**Crystals of space group P4/mmm: calculated volume per atom and shear modulus**

Using PBEsol in VASP 6.6.1, we computed the volume per atom and shear modulus of 13 crystals of space group P4/mmm. The table summarizes what came out.

| crystal | volume per atom (Å³) | shear modulus (GPa) |
|---|---|---|
| K2HI | 37.0 | 7 |
| Cd2AsH | 17.9 | 13 |
| MgZn | 17.2 | 17 |
| RbZn4As3 | 21.8 | 20 |
| CaMg2SbN | 18.3 | 58 |
| FeNiSi4 | 12.7 | 66 |
| Ba2TaSnO6 | 14.5 | 81 |
| Ca3MgO4 | 12.7 | 84 |
| AlNi2Cu | 11.2 | 91 |
| Ba2ZrSnO6 | 14.4 | 97 |
| PtRh | 14.2 | 126 |
| TiRu6Mo | 13.8 | 145 |
| Sc3GaN4 | 10.8 | 150 |

- The table shows an inverse tendency between volume per atom and shear modulus. A larger volume per atom mostly comes with a lower shear modulus.
- When Ba2ZrSnO6 and FeNiSi4 are compared, the tendency is reversed: Ba2ZrSnO6 has the larger volume per atom, 14.4 Å³ against 12.7 Å³, yet its shear modulus is higher, 97 GPa against 66 GPa.
- TiRu6Mo and AlNi2Cu are a further exception. The volume per atom is larger for TiRu6Mo (13.8 Å³) than for AlNi2Cu (11.2 Å³), but the shear modulus does not follow, since 145 GPa for TiRu6Mo is higher than 91 GPa for AlNi2Cu.
- The shear modulus spans a range from 7 GPa for K2HI up to 150 GPa for Sc3GaN4.